For 9 point defects in crystals that contain zirconium, the table lists substitution energy and distance to the site's neighbours as calculated at the SevenNet-0 level in SevenNet.

<table>
<tr><th>crystal</th><th>crystal structure</th><th>defect</th><th>substitution energy (eV)</th><th>mean distance to neighbours (Å)</th></tr>
<tr><td>Zr2AlN</td><td>P6_3/mmc</td><td>In-doped, cell of 32 atoms</td><td>-0.006</td><td>3.17</td></tr>
<tr><td>Zr2Hf2C3N</td><td>R-3m</td><td>Mo-doped, cell of 32 atoms</td><td>2.935</td><td>2.30</td></tr>
<tr><td>Zr2As3Se</td><td>P4mm</td><td>Br-doped, cell of 24 atoms</td><td>0.568</td><td>2.94</td></tr>
<tr><td>BaZrO3</td><td>I4/mcm</td><td>N-doped, cell of 30 atoms</td><td>5.132</td><td>2.13</td></tr>
<tr><td>Zr3CN2</td><td>P-3m1</td><td>Ta-doped, cell of 24 atoms</td><td>0.856</td><td>2.29</td></tr>
<tr><td>ZrHfN2</td><td>P-6m2</td><td>V-doped, cell of 36 atoms</td><td>1.944</td><td>2.27</td></tr>
<tr><td>ZrHf3O8</td><td>Pmm2</td><td>N-doped, cell of 24 atoms</td><td>5.132</td><td>2.09</td></tr>
<tr><td>Zr3TiTe8</td><td>–</td><td>Cl-doped, sheet, cell of 36 atoms</td><td>-1.329</td><td>2.69</td></tr>
<tr><td>ZrHfO4</td><td>P-4m2</td><td>N-doped, cell of 24 atoms</td><td>5.076</td><td>2.11</td></tr>
</table>

Crystals with a higher substitution energy mostly have a smaller distance to the site's neighbours. The tendency does not hold for In-doped Zr2AlN and Cl-doped Zr3TiTe8. Although In-doped Zr2AlN has the higher substitution energy, -0.006 eV compared with -1.329 eV, its distance to the site's neighbours of 3.17 Å is larger than the 2.69 Å of Cl-doped Zr3TiTe8. The distance to the site's neighbours ranges from 2.09 Å for N-doped ZrHf3O8 to 3.17 Å for In-doped Zr2AlN. The defects are neutral, and their energies are for atoms exchanged with the pure elements.